## Calculated maximum shift of a host atom and outward shift of the neighbours of point defects in crystals that contain hafnium

Listed below are 11 point defects in crystals that contain hafnium together with their maximum shift of a host atom and outward shift of the neighbours, as calculated with PET-OMat-S+D3(BJ) using UPET.

\begin{tabular}{lrrrr}
\hline
crystal & crystal structure & defect & max. shift of a host atom (Å) & mean outward shift of neighbours (Å) \\
\hline
ZrHfSe4 & P-3m1 & Zr vacancy, cell of 23 atoms & 0.1 & -0.065 \\
SrHfCu10 & P6/mmm & Cu vacancy (site 2 of 3), cell of 35 atoms & 0.2 & -0.049 \\
ZrHfSe2S2 & P-3m1 & S-on-Se antisite, cell of 24 atoms & 0.0 & -0.027 \\
Zr2Hf2SnS10 & P-3m1 & Zr-on-Hf antisite, cell of 45 atoms & 0.0 & 0.018 \\
Ba2HfTiO6 & Amm2 & Ba vacancy, cell of 29 atoms & 0.1 & 0.053 \\
ZrHfSnSe6 & P3m1 & Se vacancy (site 5 of 6), cell of 35 atoms & 0.1 & 0.077 \\
HfO2 & P2\_1/c & Hf vacancy, cell of 23 atoms & 0.5 & 0.175 \\
ZrHf2Se5S & P3m1 & Zr vacancy, cell of 35 atoms & 1.0 & 0.182 \\
Hf2TiVO8 & P2/m & O vacancy (next to 1 Hf and 2 V), cell of 23 atoms & 0.3 & 0.183 \\
Mg2HfGeO6 & R3 & Ge vacancy, cell of 39 atoms & 0.3 & 0.258 \\
ZrHf3Se8 & P-3m1 & Se vacancy (site 2 of 4), cell of 35 atoms & 0.3 & 0.272 \\
\hline
\end{tabular}

With 0.272 Å, the outward shift of the neighbours of the Se vacancy in ZrHf3Se8 is the largest in the table. That of the Zr vacancy in ZrHfSe4, −0.065 Å, is the smallest. The maximum shift of a host atom and the outward shift of the neighbours tend to rise together: where the maximum shift of a host atom is larger, the outward shift of the neighbours is mostly larger too. The Zr vacancy in ZrHf2Se5S and the Se vacancy in ZrHf3Se8 run against this tendency. The Zr vacancy in ZrHf2Se5S has the larger maximum shift of a host atom of the two (1.0 Å and 0.3 Å), while its outward shift of the neighbours is smaller (0.182 Å and 0.272 Å). A mean outward shift of the neighbours of 0.167 Å is found for the 4 crystals that contain oxygen, compared with 0.058 Å for the rest.